## Volume per atom and density in a set of crystals that contain titanium

Listed here are 17 crystals that contain titanium together with their volume per atom and density. The values come from PET-OMAD-S calculations run in UPET. The mean atomic mass in the table follows from the chemical formula alone.

| crystal | structure | mean atomic mass (u) | volume per atom (Å³) | density (g/cm³) |
|---|---|---|---|---|
| MgTiH3 | Cmcm | 15.0 | 8.8 | 2.834 |
| Ti2N2O | Cmc2_1 | 27.9 | 16.2 | 2.859 |
| TiAl3 | P4/mmm | 32.2 | 16.0 | 3.332 |
| ZrTi6N7 | R-3m | 34.0 | 9.6 | 5.869 |
| TiSi2 | Immm | 34.7 | 13.8 | 4.174 |
| Ti6AlInC2 | P4/mmm | 45.3 | 14.5 | 5.191 |
| ZrTi2C | P6_3/mmc | 49.7 | 15.2 | 5.427 |
| Ti2TaMoC4 | R3m | 52.6 | 10.2 | 8.547 |
| BaSrHfTiO6 | Pmmm | 54.7 | 13.1 | 6.943 |
| Ti2TaVSi4 | Pmmm | 55.0 | 14.2 | 6.441 |
| TiPbS3 | P4mm | 70.2 | 22.4 | 5.201 |
| TiNi2Sn | Heusler | 71.0 | 13.8 | 8.567 |
| Ti3PbB | Pm-3m | 72.3 | 16.1 | 7.481 |
| TiRu | CsCl type | 74.5 | 14.1 | 8.767 |
| TiSn | NiAs type | 83.3 | 21.4 | 6.468 |
| TiRu2W | P4/mmm | 108.5 | 14.3 | 12.619 |
| TiW | CsCl type | 115.9 | 15.5 | 12.413 |

Among these crystals, TiRu2W has the highest density (12.619 g/cm³) and MgTiH3 the lowest (2.834 g/cm³). On the whole, the mean atomic mass and the density rise together: a higher mean atomic mass mostly goes with a higher density. The trend does not hold for TiPbS3 and Ti2TaMoC4. Although TiPbS3 has a higher mean atomic mass (70.2 u versus 52.6 u), its density is lower, at 5.201 g/cm³ compared with 8.547 g/cm³. TiPbS3 has heavier atoms than Ti2TaMoC4, yet it is less dense. This is explained by its volume per atom of 22.4 Å³, compared with 10.2 Å³, as density is mass over volume per atom.